Below are the surface energy and mean nearest-neighbour distance of 19 films with (0001) faces. We calculated them with MACE-MPA-0, using MACE.

```
crystal        crystal structure    film  surface energy (J/m²)  mean nearest-neighbour distance (Å)
Mg3Cd(0001)             P6_3/mmc  10.2 Å                   0.56                                3.131
Bi(0001)                    R-3m  11.6 Å                   0.16                                3.079
ScHf3(0001)             P6_3/mmc  10.1 Å                   1.52                                3.013
Nb3Te4(0001)              P6_3/m   3.6 Å                   0.46                                2.761
LiZn3(0001)             P6_3/mmc   6.4 Å                   0.72                                2.747
Ti(0001)                  P6/mmm  10.3 Å                   2.39                                2.699
TaGe2(0001)               P6_222  11.2 Å                   1.47                                2.678
ReW4(0001)                  R-3m  13.6 Å                   3.65                                2.658
MoSiSn(0001)              P3_212  11.7 Å                   0.80                                2.622
CrRe2(0001)                P-3m1  19.7 Å                   2.26                                2.620
Li2AuP(0001)            P6_3/mmc   3.9 Å                   0.48                                2.504
Pt2Si3(0001)            P6_3/mmc  18.1 Å                   1.31                                2.444
MgNi4S6(0001)                R-3   5.3 Å                   0.98                                2.291
Sr3CrN3(0001)             P6_3/m   7.9 Å                   0.55                                2.131
NbC(0001)               P6_3/mmc  11.1 Å                   2.01                                2.131
GaInO3(0001)                 R-3  14.3 Å                   1.20                                2.007
LiTaO3(0001)                 R-3   9.7 Å                   0.30                                1.949
Ti2O3(0001)                 R-3c   6.9 Å                   1.18                                1.918
SiO2(0001)                P3_121   7.4 Å                   2.20                                1.592
```

Of all the crystals here, ReW4(0001) has the highest surface energy: 3.65 J/m². At the other end sits Bi(0001), with 0.16 J/m². Sorting by surface energy does not sort by mean nearest-neighbour distance. In this set they seem unrelated. Mg3Cd(0001) and Sr3CrN3(0001) have almost the same surface energy: 0.56 J/m² and 0.55 J/m². Their mean nearest-neighbour distance differs clearly, 3.131 Å against 2.131 Å. Split the table in two. The 3 crystals that contain lithium have a mean surface energy of 0.50 J/m². The others have a mean of 1.42 J/m².